# Results for crystals of space group R-3m: c-axis Drude plasma energy, volume per atom, basal-plane phonon-limited resistivity at 300 K and c-axis product of resistivity and mean free path

For 15 crystals of space group R-3m, the following table gives the c-axis Drude plasma energy, volume per atom, basal-plane phonon-limited resistivity at 300 K and c-axis product of resistivity and mean free path as calculated with r2SCAN in the unnamed plane-wave code.

```
crystal   c-axis Drude plasma energy (eV)  volume per atom (Å³)  basal-plane phonon-limited resistivity at 300 K (μΩ cm)  c-axis product of resistivity and mean free path (×10⁻¹⁶ Ω m²)
Au                                   8.87                  17.6                                                     3.27                                                           9.132
Ta2Al3Pt                             4.22                  15.4                                                    20.33                                                          15.104
CuPt                                 5.04                  13.6                                                     2.85                                                          15.266
AlCu                                 7.32                  13.3                                                     5.31                                                          10.597
Hf2Al3Ni                             4.27                  16.1                                                    33.35                                                          10.916
NbAlC2                               4.36                  10.5                                                    35.44                                                          19.564
Pd                                   4.85                  15.0                                                    14.77                                                           8.054
ZrTaC2                               6.50                  12.0                                                    18.52                                                           9.817
TaNbC2                               6.71                  11.2                                                    23.13                                                           9.266
CuAgSn                               4.51                  19.3                                                     8.16                                                          22.960
Al2SbP                               5.75                  19.6                                                    19.40                                                          16.243
Li3Ga2                               5.38                  14.9                                                    11.18                                                          17.573
Hf3N2                                4.27                  13.9                                                    36.87                                                          16.499
RhIr                                 9.67                  14.0                                                     5.59                                                           3.848
Ti3N2                                3.29                  11.1                                                    51.80                                                          16.137
```

The basal-plane phonon-limited resistivity at 300 K is highest for Ti3N2, at 51.80 μΩ cm, and lowest for CuPt, at 2.85 μΩ cm. In most cases, a crystal with a higher basal-plane phonon-limited resistivity at 300 K has a lower c-axis Drude plasma energy. TaNbC2 and CuAgSn go against this tendency: TaNbC2 has the higher basal-plane phonon-limited resistivity at 300 K (23.13 μΩ cm against 8.16 μΩ cm), yet its c-axis Drude plasma energy is higher (6.71 eV against 4.51 eV). Averaged over the 3 crystals that contain copper, the basal-plane phonon-limited resistivity at 300 K is 5.44 μΩ cm, compared with 22.80 μΩ cm for the rest.